We look at 20 crystals of space group P4/mmm. The table gives their elastic constant C33 and Debye temperature. The values were calculated in UPET 0.3.1 with PET-OMAD-S.

<table>
<tr><th>crystal</th><th>C33 (GPa)</th><th>elastic Debye temperature (K)</th></tr>
<tr><td>Cs2GaTlCl6</td><td>48.84</td><td>173</td></tr>
<tr><td>LiAs</td><td>87.02</td><td>294</td></tr>
<tr><td>LaMg4Si3</td><td>89.92</td><td>380</td></tr>
<tr><td>Ge2Sn2TeSe3</td><td>123.93</td><td>222</td></tr>
<tr><td>CdCu2Ag</td><td>127.38</td><td>265</td></tr>
<tr><td>AlCuAg2</td><td>136.65</td><td>279</td></tr>
<tr><td>NaSc2AgTe4</td><td>138.02</td><td>233</td></tr>
<tr><td>BeHgS2</td><td>148.91</td><td>308</td></tr>
<tr><td>Ta3Nb</td><td>197.00</td><td>159</td></tr>
<tr><td>In2Pt8Bi</td><td>221.60</td><td>218</td></tr>
<tr><td>Ta2Al5Cu</td><td>227.58</td><td>429</td></tr>
<tr><td>ZrSiCN</td><td>281.73</td><td>742</td></tr>
<tr><td>TiSF2</td><td>294.94</td><td>548</td></tr>
<tr><td>AgRu3</td><td>329.14</td><td>428</td></tr>
<tr><td>AlPt5P</td><td>343.27</td><td>296</td></tr>
<tr><td>GaAlN2</td><td>367.46</td><td>860</td></tr>
<tr><td>TaCo2Ru</td><td>376.86</td><td>452</td></tr>
<tr><td>W2SiC</td><td>497.67</td><td>304</td></tr>
<tr><td>HfNbC2</td><td>573.62</td><td>567</td></tr>
<tr><td>Ta3NbC4</td><td>634.59</td><td>509</td></tr>
</table>

There is a trend. A higher elastic constant C33 tends to go with a higher Debye temperature. Not every pair follows the trend. Take Ta3Nb and LiAs, with an elastic constant C33 of 197.00 GPa and 87.02 GPa. The Debye temperature values are 159 K and 294 K. So the Debye temperature of Ta3Nb is lower, against the trend. Of all the crystals, GaAlN2 has the highest Debye temperature. It is 860 K. At the other end stands Ta3Nb, with 159 K.